The calculations covered 9 crystals with the zinc-blende structure. They were done in SIESTA with PW91. The table records the longitudinal speed of sound, transverse speed of sound, lattice parameter a and Young's modulus for each.

\begin{tabular}{lrrrr}
\hline
crystal & longitudinal speed of sound (km/s) & transverse speed of sound (km/s) & a (Å) & Young's modulus (GPa) \\
\hline
InN & 5.2 & 2.679 & 5.090 & 123.0 \\
CdS & 4.1 & 1.927 & 5.896 & 46.4 \\
InP & 4.7 & 2.622 & 5.984 & 79.1 \\
SiSn & 5.1 & 2.991 & 6.098 & 94.7 \\
CdSe & 3.6 & 1.656 & 6.162 & 39.9 \\
InAs & 4.0 & 2.177 & 6.201 & 64.0 \\
MgTe & 3.8 & 1.896 & 6.535 & 34.7 \\
CdTe & 3.3 & 1.549 & 6.618 & 35.8 \\
HgTe & 2.8 & 1.266 & 6.639 & 32.8 \\
\hline
\end{tabular}

Longitudinal speed of sound and Young's modulus tended to rise together. A higher longitudinal speed of sound usually came with a higher Young's modulus. CdS went against this. Its longitudinal speed of sound was higher than that of InAs (4.1 km/s against 4.0 km/s). Yet its Young's modulus was lower: 46.4 GPa against 64.0 GPa. Consider CdS 46.4 GPa, CdSe 39.9 GPa, CdTe 35.8 GPa. Only one element changed, moving down a group. The Young's modulus decreased every time.